## Formation energy, volume per atom and net spin moment per atom outside the frozen 4f shells of crystals of space group Im-3 that contain arsenic

We consider 6 crystals of space group Im-3 that contain arsenic. Their formation energy, volume per atom and net spin moment per atom outside the frozen 4f shells were calculated at the PBE level with VASP and are listed in the table.

| crystal | formation energy (eV/atom) | volume per atom (Å³) | net moment per atom, without frozen 4f (μB) |
|---|---|---|---|
| ErNi4As12 | −0.26 | 17.96 | 0.000 |
| TbNi4As12 | −0.27 | 18.01 | 0.000 |
| HoMn4As12 | −0.27 | 17.84 | 0.293 |
| SmNi4As12 | −0.28 | 18.08 | 0.000 |
| ErFe4As12 | −0.34 | 16.99 | 0.053 |
| HoFe4As12 | −0.35 | 17.01 | 0.053 |

Of all entries, SmNi4As12 shows the largest volume per atom and ErFe4As12 the smallest, at 18.08 Å³ and 16.99 Å³ respectively. In general, the net spin moment per atom outside the frozen 4f shells is smaller where the volume per atom is larger, with some exceptions. An example that departs from the trend is HoMn4As12. Its volume per atom of 17.84 Å³ lies above the 16.99 Å³ of ErFe4As12, yet its net spin moment per atom outside the frozen 4f shells is larger: 0.293 μB against 0.053 μB.